# Change in volume per atom and substitution energy in a set of point defects in crystals that contain oxygen

Calculations with r2SCAN, performed in VASP, provide the change in volume per atom and substitution energy of the 7 point defects in crystals that contain oxygen tabulated below.

```
crystal,crystal structure,defect,change in volume (%),substitution energy (eV)
Sc2Si2O7,Fd-3m,"Cd-doped, cell of 44 atoms",1.220,8.4
TiO2,Pbcn,"Bi-doped, cell of 24 atoms",4.947,7.8
Sr3Hf2TaO9,P4/mmm,"Cl-doped, cell of 30 atoms",4.023,5.3
GeSn3O8,Pmmm,"N-doped, cell of 24 atoms",1.046,4.7
Zr4O,Pm-3m,"S-doped, cell of 35 atoms",3.046,2.8
BaSrZrGeO6,F-43m,"La-doped, cell of 40 atoms",-0.370,0.9
InCu7O4,C2/m,"F-doped, cell of 24 atoms",-1.595,0.1
```

Ordering the crystals by substitution energy shows that the change in volume per atom mostly follows. Those with a higher substitution energy usually have a larger change in volume per atom. A counterexample is provided by Cd-doped Sc2Si2O7 and Cl-doped Sr3Hf2TaO9. The former has the higher substitution energy, 8.4 eV as opposed to 5.3 eV, but the smaller change in volume per atom, 1.220 % as opposed to 4.023 %. The change in volume per atom ranges from -1.595 % for F-doped InCu7O4 to 4.947 % for Bi-doped TiO2.